Here are 9 films that contain scandium, with their band gap, surface energy, electron affinity and ionisation energy as calculated with PBEsol using VASP.

| crystal | crystal structure | film | band gap (eV) | surface energy (J/m²) | electron affinity (eV) | ionisation energy (eV) |
|---|---|---|---|---|---|---|
| Sc2InN3(10-10) | P-3m1 | 11.1 Å | 0.321 | 2.914 | 3.4 | 3.739 |
| Sc3C2F(11-20) | P-3m1 | 9.9 Å | 0.435 | 2.140 | 2.9 | 3.302 |
| ScTaO4(100) | Cmmm | 6.7 Å | 1.309 | 1.500 | 5.7 | 6.995 |
| Sc4InN5(010) | Immm | 4.5 Å | 0.968 | 1.173 | 2.9 | 3.896 |
| Sc3Ga2N5(110) | I4/mmm | 6.6 Å | 0.799 | 1.107 | 3.2 | 3.980 |
| Sr2ScVO6(100) | I4/m | 8.3 Å | 1.631 | 0.981 | 4.5 | 6.084 |
| ScPO4(110) | I4_1/amd | 7.0 Å | 4.186 | 0.902 | 3.6 | 7.820 |
| ScGaO3(100) | C2/m | 12.5 Å | 3.524 | 0.606 | 3.0 | 6.512 |
| ScBS3(100) | I-4m2 | 6.8 Å | 0.205 | 0.464 | 5.9 | 6.136 |

ScPO4(110) tops the list for band gap with 4.186 eV, while ScBS3(100) comes last with 0.205 eV. By and large, the larger the band gap, the higher the ionisation energy. Sc4InN5(010) and ScBS3(100) go against this tendency. Sc4InN5(010) has the larger band gap (0.968 eV against 0.205 eV), yet its ionisation energy is lower than that of ScBS3(100): 3.896 eV compared with 6.136 eV.